# Point defects in crystals that contain germanium and their calculated maximum shift of a host atom and outward shift of the neighbours

The entries in the table are the maximum shift of a host atom and outward shift of the neighbours of 16 point defects in crystals that contain germanium, computed with PBE in GPAW 26.7.0.

| crystal | crystal structure | defect | max. shift of a host atom (Å) | mean outward shift of neighbours (Å) |
|---|---|---|---|---|
| InCuGeS4 | I-4 | S-on-Ge antisite, cell of 35 atoms | 0.38 | 0.111 |
| Si3Ge3N8 | P-6 | Ge-on-Si antisite, cell of 28 atoms | 0.10 | 0.085 |
| GeO2 | P4_2/mnm | Ge vacancy, cell of 23 atoms | 0.10 | 0.077 |
| NiRuGe4 | R-3m | Ru-on-Ni antisite, cell of 24 atoms | 0.05 | 0.044 |
| Nb3Ge | Pm-3n | Nb-on-Ge antisite, cell of 32 atoms | 0.04 | 0.029 |
| SiGe | zinc blende | Si-on-Ge antisite, cell of 32 atoms | 0.04 | -0.044 |
| CaBe2Ge2 | P4/nmm | Be-on-Ge antisite (4-fold site), cell of 30 atoms | 0.18 | -0.060 |
| Si7Ge | P-43m | Ge vacancy, cell of 31 atoms | 0.13 | -0.131 |
| Si3Ge5 | P3m1 | Ge vacancy (site 2 of 5), cell of 31 atoms | 0.53 | -0.166 |
| SiGe3 | C2/m | Ge vacancy (site 6 of 6), cell of 31 atoms | 0.41 | -0.177 |
| Si4Ge | Cm | Si vacancy (site 7 of 8), cell of 29 atoms | 0.34 | -0.200 |
| Si7Ge3 | C2 | Si vacancy (site 3 of 4), cell of 29 atoms | 0.31 | -0.222 |
| Si9Ge5 | C2 | Si vacancy (site 2 of 5), cell of 27 atoms | 0.28 | -0.241 |
| Si3Ge4Sn | Cm | Sn vacancy, cell of 31 atoms | 0.46 | -0.318 |
| Si3Ge7 | R3m | Ge vacancy (site 5 of 7), cell of 29 atoms | 0.44 | -0.366 |
| Si4Ge5Sn | Cm | Si vacancy (site 2 of 4), cell of 29 atoms | 2.00 | -0.529 |

The maximum shift of a host atom and the outward shift of the neighbours run roughly against each other: a larger maximum shift of a host atom usually comes with a smaller outward shift of the neighbours. An exception is found in the S-on-Ge antisite in InCuGeS4 and the Si-on-Ge antisite in SiGe, where the crystal with the larger maximum shift of a host atom, the S-on-Ge antisite in InCuGeS4 (0.38 Å against 0.04 Å), has the larger outward shift of the neighbours, 0.111 Å against -0.044 Å.